## Computed density, formation energy and lattice parameter a for a set of crystals of the WC type that contain phosphorus

This section collects the density, formation energy and lattice parameter a of 7 crystals of the WC type that contain phosphorus. Every value was obtained from PET-OMAD-S calculations carried out in UPET 0.3.1.

```
crystal,density (g/cm³),formation energy (eV/atom),a (Å)
InP,5.74,0.137,3.772
SnP,5.83,0.099,3.717
GaP,4.89,0.074,3.538
WP,12.53,-0.488,3.208
MoP,7.49,-0.762,3.186
TaP,11.39,-1.014,3.271
NbP,6.62,-1.093,3.271
```

At 3.772 Å, the lattice parameter a of InP is largest among these crystals, and at 3.186 Å, that of MoP is smallest. Sorting the crystals by density reveals a general tendency for the lattice parameter a to be smaller where the density is higher. Comparing InP with GaP shows a departure from the tendency: InP has the higher density (5.74 g/cm³ versus 4.89 g/cm³) but the larger lattice parameter a (3.772 Å versus 3.538 Å).